This data set lists the elastic constant C12 and product of resistivity and mean free path of 8 crystals of space group P4/mmm that contain nitrogen. All values were calculated with PBE in VASP.

| crystal | C12 (GPa) | resistivity × mean free path (×10⁻¹⁶ Ω m²) |
|---|---|---|
| ZrTiN2 | 182 | 6.5 |
| Ti2CN | 149 | 9.3 |
| Zr2CN | 142 | 11.5 |
| TiCrCN | 143 | 10.0 |
| Nb2CN | 253 | 5.9 |
| TiTaCN | 244 | 7.2 |
| ZrHfCN | 146 | 11.5 |
| ZrCrN2 | 133 | 9.7 |

Crystals with a larger product of resistivity and mean free path generally have a lower elastic constant C12, although the pattern is not without exceptions. One counter-example is ZrHfCN, whose product of resistivity and mean free path of 11.5 ×10⁻¹⁶ Ω m² is larger than the 9.7 ×10⁻¹⁶ Ω m² of ZrCrN2. Even so, its elastic constant C12 is higher, at 146 GPa compared with 133 GPa.